Calculated change in volume per atom and distance to the site's neighbours for 12 point defects in crystals that contain gallium follow. Method: LDA, program: CP2K.

```
crystal      crystal structure                                             defect  change in volume (%)  mean distance to neighbours (Å)
GaGe2BiTe5                P3m1                                             20% Br                 1.330                           3.1669
GaAl3As4                  C2/m  25% Se, −1.2% biaxial strain in the (11-20) plane                 0.593                           2.7315
AlGa4Sb5                    Cm                          P-doped, cell of 30 atoms                -2.246                           2.4005
Ga4InP5                    R3m                                             25% Zn                -0.882                           2.3400
GaIn2SbAs2                P3m1                         Zn-doped, cell of 24 atoms                -1.057                           2.4860
GaIn3Se4                    Pm                                           16.7% Sn                 0.343                           2.6863
Sc2AlGaN4                  I-4                         In-doped, cell of 32 atoms                 2.458                           2.1302
AlGa2N3                   Immm                                            16.7% C                 2.070                           2.0879
Al4Ga4SbAs7                 Pm                         Sn-doped, cell of 32 atoms                 2.060                           2.6149
Al2Ga2AsP3                Amm2                                           12.5% Cd                 1.122                           2.5051
Ga2AsP                     R3m                                             25% Si                -1.208                           2.3344
AlGaO3                      Cm                                             25% Sn                 5.908                           2.1353
```

In this set, distance to the site's neighbours does not follow change in volume per atom in any clear way. Distance to the site's neighbours is largest for GaGe2BiTe5 with 20% Br, at 3.1669 Å, and smallest for AlGa2N3 with 16.7% C, at 2.0879 Å.